For 11 crystals of space group Amm2 the calculated net spin moment per atom and formation energy are given below. The calculations used PBEsol and were run in GPAW. The mean atomic mass column comes from the formulas, not from the calculations.

```json
[
  {"crystal": "VNi2Pd3Ge3", "net moment per atom (μB)": 0.154, "mean atomic mass (u)": 78, "formation energy (eV/atom)": -0.3441},
  {"crystal": "Co5Pd", "net moment per atom (μB)": 1.453, "mean atomic mass (u)": 67, "formation energy (eV/atom)": 0.0535},
  {"crystal": "ReSnO5", "net moment per atom (μB)": 0.069, "mean atomic mass (u)": 55, "formation energy (eV/atom)": -1.4772},
  {"crystal": "TaVS5", "net moment per atom (μB)": 0.070, "mean atomic mass (u)": 56, "formation energy (eV/atom)": -0.5244},
  {"crystal": "ZrCo2SnH6", "net moment per atom (μB)": 0.049, "mean atomic mass (u)": 33, "formation energy (eV/atom)": -0.1429},
  {"crystal": "Fe4Ge7Sn", "net moment per atom (μB)": 0.379, "mean atomic mass (u)": 71, "formation energy (eV/atom)": -0.1342},
  {"crystal": "Fe3Ni5", "net moment per atom (μB)": 1.331, "mean atomic mass (u)": 58, "formation energy (eV/atom)": -0.0045},
  {"crystal": "CoIr3Ru2", "net moment per atom (μB)": 0.145, "mean atomic mass (u)": 140, "formation energy (eV/atom)": 0.0167},
  {"crystal": "YFeNi2Pt2", "net moment per atom (μB)": 0.587, "mean atomic mass (u)": 109, "formation energy (eV/atom)": -0.4805},
  {"crystal": "Fe3Co7", "net moment per atom (μB)": 1.746, "mean atomic mass (u)": 58, "formation energy (eV/atom)": 0.0674},
  {"crystal": "MnFe3Ni2Pt2", "net moment per atom (μB)": 1.689, "mean atomic mass (u)": 91, "formation energy (eV/atom)": -0.0721}
]
```

Crystals with a larger net spin moment per atom tend to have a higher formation energy as well, though not in every case. The tendency does not hold for YFeNi2Pt2 and CoIr3Ru2. Although YFeNi2Pt2 has the larger net spin moment per atom, 0.587 μB compared with 0.145 μB, its formation energy of -0.4805 eV/atom is lower than the 0.0167 eV/atom of CoIr3Ru2. Comparing TaVS5 with ZrCo2SnH6 gives one more exception. The formation energy of TaVS5 is lower than that of ZrCo2SnH6 (-0.5244 eV/atom and -0.1429 eV/atom), even though TaVS5 has the larger net spin moment per atom (0.070 μB and 0.049 μB). The net spin moment per atom is largest for Fe3Co7, with 1.746 μB, and smallest for ZrCo2SnH6, with 0.049 μB. A pair close in net spin moment per atom but not in formation energy is ReSnO5 and TaVS5: net spin moment per atom 0.069 μB and 0.070 μB, formation energy -1.4772 eV/atom and -0.5244 eV/atom. Taking the 5 crystals that contain iron separately, their mean net spin moment per atom comes to 1.146 μB, while the others average 0.323 μB. It should be kept in mind that calculations like these do not show which of the crystals can be made. Some have so far been described only on paper.